Here we report the elastic constant C13 and mean nearest-neighbour distance for 10 crystals of space group I-4m2, all calculated with PET-OMAD-S using UPET 0.3.1.

```
crystal     C13 (GPa)  mean nearest-neighbour distance (Å)
Ga2InSb2As      39.24                               2.6045
Al2InAs2P       52.98                               2.4554
TiTaNb2C4      121.19                               2.1869
Al2In3P5        56.85                               2.4592
ZnCd2Te3        36.14                               2.7295
Ta3WSi4C8      165.85                               1.9477
Al5BiSb4        36.84                               2.6762
Ga2InAsP2       52.98                               2.4169
AlGa2As2N       71.15                               2.2451
SrCuAgGe2       51.54                               2.6822
```

A higher elastic constant C13 generally goes with a smaller mean nearest-neighbour distance in this table. Al2In3P5 and Ga2InAsP2 run against this tendency: Al2In3P5 has the higher elastic constant C13 (56.85 GPa against 52.98 GPa), yet its mean nearest-neighbour distance is larger (2.4592 Å against 2.4169 Å). At 2.7295 Å, the mean nearest-neighbour distance of ZnCd2Te3 is the largest in the table. Ta3WSi4C8 sits at the other end with 1.9477 Å.